Calculated formation energy, degree of spin polarisation near the Fermi level and net spin moment per atom for crystals of four elements

This entry records formation energy, degree of spin polarisation near the Fermi level and net spin moment per atom for 13 crystals of four elements. None of the values are measured: each comes from a rev-vdW-DF2 calculation in VASP 6.6.1.

```json
[
  {"crystal": "La2AlCoO6", "structure": "P4/mmm", "formation energy (eV/atom)": -3.033, "degree of spin polarisation (%)": 58.9, "net moment per atom (μB)": 0.050},
  {"crystal": "V2TeSeS2", "structure": "P3m1", "formation energy (eV/atom)": -0.761, "degree of spin polarisation (%)": 25.9, "net moment per atom (μB)": 0.254},
  {"crystal": "CdCu2PbO4", "structure": "P4mm", "formation energy (eV/atom)": -0.711, "degree of spin polarisation (%)": 5.7, "net moment per atom (μB)": 0.024},
  {"crystal": "NbFeSe2S2", "structure": "P2/m", "formation energy (eV/atom)": -0.679, "degree of spin polarisation (%)": 50.7, "net moment per atom (μB)": 0.124},
  {"crystal": "VPtSe2S2", "structure": "P3m1", "formation energy (eV/atom)": -0.591, "degree of spin polarisation (%)": 71.4, "net moment per atom (μB)": 0.188},
  {"crystal": "VSnSe2S2", "structure": "Pm", "formation energy (eV/atom)": -0.566, "degree of spin polarisation (%)": 38.0, "net moment per atom (μB)": 0.101},
  {"crystal": "Fe2SeI2O", "structure": "P4mm", "formation energy (eV/atom)": -0.542, "degree of spin polarisation (%)": 49.7, "net moment per atom (μB)": 0.668},
  {"crystal": "VCuP2S6", "structure": "C2", "formation energy (eV/atom)": -0.476, "degree of spin polarisation (%)": 98.5, "net moment per atom (μB)": 0.200},
  {"crystal": "VMoTe2Se2", "structure": "P3m1", "formation energy (eV/atom)": -0.476, "degree of spin polarisation (%)": 35.9, "net moment per atom (μB)": 0.135},
  {"crystal": "MnInPCl", "structure": "R3m", "formation energy (eV/atom)": -0.401, "degree of spin polarisation (%)": 52.6, "net moment per atom (μB)": 0.685},
  {"crystal": "VPtTe2Se2", "structure": "P3m1", "formation energy (eV/atom)": -0.384, "degree of spin polarisation (%)": 69.2, "net moment per atom (μB)": 0.231},
  {"crystal": "MnGeSeS", "structure": "Pmn2_1", "formation energy (eV/atom)": -0.324, "degree of spin polarisation (%)": 6.5, "net moment per atom (μB)": 1.223},
  {"crystal": "Mn2P2Te3S3", "structure": "Cm", "formation energy (eV/atom)": -0.173, "degree of spin polarisation (%)": 45.9, "net moment per atom (μB)": 0.903}
]
```

For net spin moment per atom, the extremes are MnGeSeS at 1.223 μB and CdCu2PbO4 at 0.024 μB, the former being the largest and the latter the smallest in the set. There is a general tendency in the table for a higher formation energy to go with a larger net spin moment per atom, although it does not hold for every pair.

It does not hold for VSnSe2S2 against V2TeSeS2: formation energy -0.566 eV/atom against -0.761 eV/atom, but net spin moment per atom 0.101 μB against 0.254 μB, so the net spin moment per atom of VSnSe2S2 is smaller. Another pair that goes against the trend is VPtTe2Se2 and Fe2SeI2O. The formation energy of VPtTe2Se2 is higher (-0.384 eV/atom vs -0.542 eV/atom), but its net spin moment per atom of 0.231 μB is smaller than the 0.668 μB of Fe2SeI2O. Splitting the table, the 3 crystals that contain manganese average 0.937 μB in net spin moment per atom, and the rest average 0.198 μB.